Here we summarize TASK calculations in GPAW of the effective electron mass and minimum direct gap for 6 crystals that contain sulfur. Structure relaxation had been done separately, with r2SCAN+D3(BJ). The column with the mean atomic mass needs no calculation, since it follows from the formula.

| crystal | electron mass (mₑ) | mean atomic mass (u) | minimum direct gap (eV) |
|---|---|---|---|
| Ti2Sn3Se5S5 (Cm) | 1.074 | 67.1 | 0.996 |
| GeSnSe3S (P3m1) | 0.405 | 76.7 | 1.181 |
| WMo3Se2S6 (Cm) | 0.665 | 68.5 | 1.658 |
| SnS2 (CdI2 type) | 0.508 | 60.9 | 2.712 |
| Sb4Te4SeS (P2/m) | 0.124 | 110.8 | 0.589 |
| HgS (P3_221) | 0.463 | 116.3 | 2.266 |

In general, crystals with a higher mean atomic mass have a smaller effective electron mass, although the relation is only approximate. Compare Ti2Sn3Se5S5 and SnS2. The mean atomic mass is higher for Ti2Sn3Se5S5 (67.1 u against 60.9 u), but the effective electron mass of Ti2Sn3Se5S5 is larger (1.074 mₑ against 0.508 mₑ), contrary to the trend. Of all the crystals listed, Ti2Sn3Se5S5 has the largest effective electron mass (1.074 mₑ) and Sb4Te4SeS the smallest (0.124 mₑ).